**Crystals of space group P6_3mc: formation energy and density**

This table covers 9 crystals of space group P6_3mc. Their formation energy and density were calculated with r2SCAN using GPAW.

```
crystal  formation energy (eV/atom)  density (g/cm³)
MgS                         -1.6723             2.06
K6ZnTe4                     -1.1519             3.16
KSnP                        -0.4595             3.55
CuGeSN                       0.7074             3.71
TiC                         -0.4926             4.18
CsSnP                       -0.4200             4.62
AgSnN                        0.4014             8.11
MgAuAs                      -0.3898             8.36
GePb3C2                      1.1148             8.78
```

Of the crystals listed, GePb3C2 has the highest formation energy, 1.1148 eV/atom, and MgS the lowest, -1.6723 eV/atom. The density and the formation energy mostly rise together in this table. Compared with CuGeSN, CsSnP has a higher density, 4.62 g/cm³ against 3.71 g/cm³. Even so, its formation energy of -0.4200 eV/atom is lower than that of CuGeSN, 0.7074 eV/atom.